Listed below are the formation energy, minimum optical phonon frequency and maximum zone-centre phonon frequency without LO shift of 13 crystals of space group P4/mmm that contain oxygen, as calculated in MACE with MACE-MPA-0+D3(BJ).

```
crystal	formation energy (eV/atom)	min. optical phonon at Γ (cm⁻¹)	max. phonon at Γ, no LO shift (cm⁻¹)
Sr2HfPbO6	-2.728	-87	736
NaTaSO2	-2.192	-93	497
La2ZnSiO6	-2.986	-132	866
RbZr2BiO6	-2.678	-170	787
Ba2YTaO6	-3.333	-176	789
Mg2TaAlO6	-2.700	-185	819
ScNbPb2O6	-2.423	-192	734
LaScAl2O6	-3.338	-250	880
KScTi2O6	-3.009	-264	880
ScTa2AgO7	-2.454	-277	876
Ba2TiPbO6	-2.599	-311	670
KScHf2O6	-3.185	-313	872
KScZr2O6	-3.003	-316	842
```

The formation energy ranges from -3.338 eV/atom for LaScAl2O6 to -2.192 eV/atom for NaTaSO2. As a general tendency, rather than a rule, the crystals with a higher maximum zone-centre phonon frequency without LO shift are those with a lower formation energy. ScTa2AgO7 departs from this tendency: its maximum zone-centre phonon frequency without LO shift is higher than that of Ba2YTaO6 (876 cm⁻¹ against 789 cm⁻¹), yet its formation energy is higher (-2.454 eV/atom against -3.333 eV/atom). It should be borne in mind that a negative frequency in the table stands for an imaginary one, and that an imaginary frequency means the structure is not stable in the form considered.